# Table of band gap, mean nearest-neighbour distance and density for crystals that contain mercury

Below are 16 crystals that contain mercury with their band gap, mean nearest-neighbour distance and density. The values come from HSE06 calculations in VASP 6.6.1. The mean atomic mass is not a calculated result. It follows from the formula.

```
crystal	structure	band gap (eV)	mean nearest-neighbour distance (Å)	mean atomic mass (u)	density (g/cm³)
Mg4ZnHgO6	P-3m1	2.604	2.136	38	6.25
Cu2HgSiS4	I-42m	1.669	2.241	61	5.15
CuAgHgGeS4	I-4	1.158	2.329	72	5.49
Cu2HgSnS4	I-42m	0.848	2.377	72	5.53
Cu2HgSnSeS3	Cm	0.759	2.388	78	5.77
MgHgS2	R-3m	2.609	2.391	72	4.93
Mn5HgSe2S4	P3m1	1.169	2.481	63	4.30
Cu2HgSnSe4	I-4	0.428	2.487	95	6.34
MgHgGe2As4	I-4	0.669	2.488	84	5.58
Mg3Hg2Se5	I-4m2	1.438	2.606	87	5.24
Hg3Se2S	P3m1	0.000	2.621	132	7.72
HgSe	zinc blende	0.000	2.679	140	7.84
MgBeHg2Te4	P3m1	0.988	2.682	118	6.19
GaHgSbTe	R3m	0.195	2.684	130	6.78
BeHg2PbTe4	R3m	0.707	2.732	141	6.80
HgTe	NiAs type	0.000	3.059	164	9.54
```

Crystals with a higher mean atomic mass mostly have a larger mean nearest-neighbour distance as well. CuAgHgGeS4 and Mn5HgSe2S4 go against this: CuAgHgGeS4 has the higher mean atomic mass (72 u against 63 u), yet its mean nearest-neighbour distance is smaller (2.329 Å against 2.481 Å). Hg3Se2S and MgBeHg2Te4 are a further exception. Hg3Se2S has the higher mean atomic mass (132 u against 118 u), yet its mean nearest-neighbour distance of 2.621 Å is smaller than that of MgBeHg2Te4, which is 2.682 Å.

Whether each of these crystals can be made is not something such calculations reveal, and some are known only on paper.